Below are 8 crystals of space group P2_1/m. Their densities of states near the Fermi level come from calculations with RPBE, run in GPAW 26.7.0. The atomic positions and cell shapes had already been relaxed with PBEsol. The present calculations start from those structures. One column needs no calculation at all. The mean atomic mass comes straight from the chemical formula.

| crystal | DOS within 0.2 eV of the Fermi level (states/eV per atom) | mean atomic mass (u) |
|---|---|---|
| ZrHfSi2 | 0.2 | 81.5 |
| NbMo | 0.6 | 94.4 |
| ZrTaSi2 | 0.5 | 82.1 |
| Mo2SbS2 | 0.3 | 75.6 |
| ZrTiSi2 | 0.3 | 48.8 |
| WMo | 0.5 | 139.9 |
| ZrVSi2 | 0.6 | 49.6 |
| TiMo | 1.1 | 71.9 |

Put the density of states near the Fermi level column next to the mean atomic mass column and no pattern appears. In this set there is no clear link between them. The highest density of states near the Fermi level in this set belongs to TiMo, and the lowest density of states near the Fermi level belongs to ZrHfSi2. Their values are 1.1 states/eV per atom and 0.2 states/eV per atom.